**Calculated mean nearest-neighbour distance and surface energy for films with (110) faces**

The mean nearest-neighbour distance and surface energy below were calculated for 15 films with (110) faces with PBEsol, using GPAW.

```json
[
  {"crystal": "Fe(110)", "crystal structure": "bcc", "film": "7.9 Å", "mean nearest-neighbour distance (Å)": 2.4108, "surface energy (J/m²)": 2.907},
  {"crystal": "Ca2AuBi(110)", "crystal structure": "Heusler", "film": "7.9 Å", "mean nearest-neighbour distance (Å)": 3.1383, "surface energy (J/m²)": 0.598},
  {"crystal": "SiGeO4(110)", "crystal structure": "C222_1", "film": "5.0 Å", "mean nearest-neighbour distance (Å)": 1.6722, "surface energy (J/m²)": 0.574},
  {"crystal": "Mg2CdO3(110)", "crystal structure": "I4/mmm", "film": "4.4 Å", "mean nearest-neighbour distance (Å)": 2.1134, "surface energy (J/m²)": 0.736},
  {"crystal": "Ta(110)", "crystal structure": "bcc", "film": "7.0 Å", "mean nearest-neighbour distance (Å)": 2.7855, "surface energy (J/m²)": 2.596},
  {"crystal": "TiSiGe(110)", "crystal structure": "F222", "film": "8.4 Å", "mean nearest-neighbour distance (Å)": 2.5280, "surface energy (J/m²)": 2.135},
  {"crystal": "MnGa(110)", "crystal structure": "P4/mmm", "film": "9.4 Å", "mean nearest-neighbour distance (Å)": 2.5835, "surface energy (J/m²)": 1.736},
  {"crystal": "ScNbGa2(110)", "crystal structure": "P4/mmm", "film": "8.2 Å", "mean nearest-neighbour distance (Å)": 2.8074, "surface energy (J/m²)": 1.401},
  {"crystal": "MgGeAs2(110)", "crystal structure": "I-42d", "film": "8.4 Å", "mean nearest-neighbour distance (Å)": 2.4468, "surface energy (J/m²)": 0.650},
  {"crystal": "MgCuBi(110)", "crystal structure": "half-Heusler", "film": "11.2 Å", "mean nearest-neighbour distance (Å)": 2.6817, "surface energy (J/m²)": 0.725},
  {"crystal": "ScS(110)", "crystal structure": "rock salt", "film": "7.3 Å", "mean nearest-neighbour distance (Å)": 2.5065, "surface energy (J/m²)": 1.143},
  {"crystal": "MoSiGe(110)", "crystal structure": "C2/m", "film": "6.0 Å", "mean nearest-neighbour distance (Å)": 2.5392, "surface energy (J/m²)": 2.189},
  {"crystal": "Na2Se3(110)", "crystal structure": "Cmc2_1", "film": "17.3 Å", "mean nearest-neighbour distance (Å)": 2.6519, "surface energy (J/m²)": 0.224},
  {"crystal": "WSiGe(110)", "crystal structure": "I4mm", "film": "18.4 Å", "mean nearest-neighbour distance (Å)": 2.5784, "surface energy (J/m²)": 2.250},
  {"crystal": "InSb(110)", "crystal structure": "zinc blende", "film": "13.9 Å", "mean nearest-neighbour distance (Å)": 2.8049, "surface energy (J/m²)": 0.450}
]
```

In this table, surface energy and mean nearest-neighbour distance show no clear relation. Fe(110) has the highest surface energy in the table, 2.907 J/m², and Na2Se3(110) the lowest surface energy, 0.224 J/m².